# Band gap, maximum atomic spin moment and electron affinity of films with (11-20) faces

These 11 films with (11-20) faces are listed with their band gap, maximum atomic spin moment and electron affinity, which we calculated with r2SCAN in the unnamed plane-wave code.

```
crystal,crystal structure,film,band gap (eV),max. spin moment of an atom (μB),electron affinity (eV)
CsCrS2(11-20),R-3m,7.3 Å,0.597,2.930,2.494
NaCrSe2(11-20),R-3m,7.4 Å,0.416,3.023,4.183
VTl2CS(11-20),P-6m2,3.5 Å,0.689,0.990,3.016
MnZn4Se5(11-20),R3m,4.1 Å,2.042,4.306,3.631
NaCrS2(11-20),R-3m,5.3 Å,0.166,2.854,3.936
GdScO3(11-20),–,"7 Å, Sc at the surface",3.172,6.881,2.053
GdGaO3(11-20),–,"7 Å, Ga at the surface",2.153,6.852,4.571
CoAs2O6(11-20),P-31m,4.8 Å,1.342,2.583,5.652
MnNiF6(11-20),R-3,4.9 Å,0.373,3.186,7.984
Gd2O3(11-20),–,"7 Å, Gd at the surface",2.849,6.897,1.360
LaGdO3(11-20),–,"7 Å, La at the surface",2.926,6.913,0.809
```

The largest maximum atomic spin moment belongs to LaGdO3(11-20), at 6.913 μB, and the smallest maximum atomic spin moment to VTl2CS(11-20), at 0.990 μB. On the whole, the crystals with a larger band gap are also the ones with a larger maximum atomic spin moment. CoAs2O6(11-20) breaks this: its band gap is larger than that of MnNiF6(11-20), 1.342 eV against 0.373 eV, yet its maximum atomic spin moment is smaller, 2.583 μB against 3.186 μB.